**Calculated volume per atom, density of states near the Fermi level and density of crystals that contain tin**

The table lists the volume per atom, density of states near the Fermi level and density of 13 crystals that contain tin, calculated with r2SCAN in GPAW.

```
crystal             volume per atom (Å³)  DOS within 0.2 eV of the Fermi level (states/eV per atom)  density (g/cm³)
Cu3Sn (Pmmn)                      14.108                                                        0.3             9.10
Cu5AuSn2 (Amm2)                   15.109                                                        0.2            10.33
CoPdSn2 (P-3m1)                   18.377                                                        0.5             9.10
MnAu2Sn (Heusler)                 18.755                                                        0.3            12.56
InCuAg4Sn2 (Pm)                   19.487                                                        0.3             9.02
Li2LaSn (Heusler)                 21.776                                                        0.3             5.18
In3CuAg2Sn2 (Pm)                  22.174                                                        0.4             8.06
Ge2Sn3 (P4/mbm)                   23.871                                                        0.4             6.98
Ga5GeSn2 (P3m1)                   24.095                                                        0.4             5.67
CdSnTeS (R3m)                     26.286                                                        0.1             6.17
SnSb (CsCl type)                  26.827                                                        0.6             7.44
ZrSnSe4 (Cmmm)                    27.003                                                        0.1             5.39
YSn2 (cubic Laves)                27.107                                                        0.8             6.66
```

Crystals with a higher density mostly have a smaller volume per atom. The tendency does not hold between SnSb and Li2LaSn: the density is 7.44 g/cm³ for SnSb and 5.18 g/cm³ for Li2LaSn, but the volume per atom is 26.827 Å³ for SnSb and 21.776 Å³ for Li2LaSn, so SnSb has the larger volume per atom. The higher density of SnSb comes from the mass of its atoms. They average 120 u, compared with 68 u in Li2LaSn, which outweighs the larger volume per atom of SnSb. Another exception involves MnAu2Sn and Cu3Sn. The density of MnAu2Sn is higher than that of Cu3Sn, at 12.56 g/cm³ versus 9.10 g/cm³, but its volume per atom of 18.755 Å³ is larger than the 14.108 Å³ of Cu3Sn. The larger volume per atom of MnAu2Sn would on its own lower the density, but the mean atomic mass of MnAu2Sn, 142 u, exceeds that of Cu3Sn, 77 u, by enough to make MnAu2Sn the denser crystal. Averaged over the 4 crystals that contain copper, the volume per atom is 17.720 Å³, compared with 23.789 Å³ for the rest. Of all entries, YSn2 reaches the largest volume per atom (27.107 Å³), while Cu3Sn shows the smallest (14.108 Å³). A close match in density (9.10 g/cm³ for Cu3Sn, 9.02 g/cm³ for InCuAg4Sn2) comes with a clear difference in volume per atom (14.108 Å³ for Cu3Sn, 19.487 Å³ for InCuAg4Sn2). Whether each of these crystals can actually be made lies outside what such calculations show, and some exist only on paper.